# Crystals of space group Fmmm: formation energy, mean nearest-neighbour distance and lattice parameter c

Below are the formation energy, mean nearest-neighbour distance and lattice parameter c of 7 crystals of space group Fmmm. All values were calculated with vdW-DF-C09, using SIESTA 5.4.2.

```
crystal    formation energy (eV/atom)  mean nearest-neighbour distance (Å)  c (Å)
SrLi2PbN2                     -0.4393                               2.1642  13.99
TaW2                          -0.0759                               2.7347  13.53
NbW2                          -0.0625                               2.7326  13.59
MnGa2Hg2                      -0.0360                               2.4914   8.83
MnHg2Ge2                       0.0156                               2.4754   8.99
MnHg2Sn2                       0.0659                               2.6102   8.89
MnHg2Pb2                       0.2505                               2.7259   8.92
```

In the table, MnHg2Pb2 has the highest formation energy, at 0.2505 eV/atom, and SrLi2PbN2 has the lowest formation energy, at -0.4393 eV/atom. In most cases, a crystal whose formation energy is higher has a smaller lattice parameter c. MnHg2Pb2 and MnGa2Hg2 run against this tendency. MnHg2Pb2 has the higher formation energy, 0.2505 eV/atom against -0.0360 eV/atom, but its lattice parameter c, 8.92 Å, is larger than the 8.83 Å of MnGa2Hg2.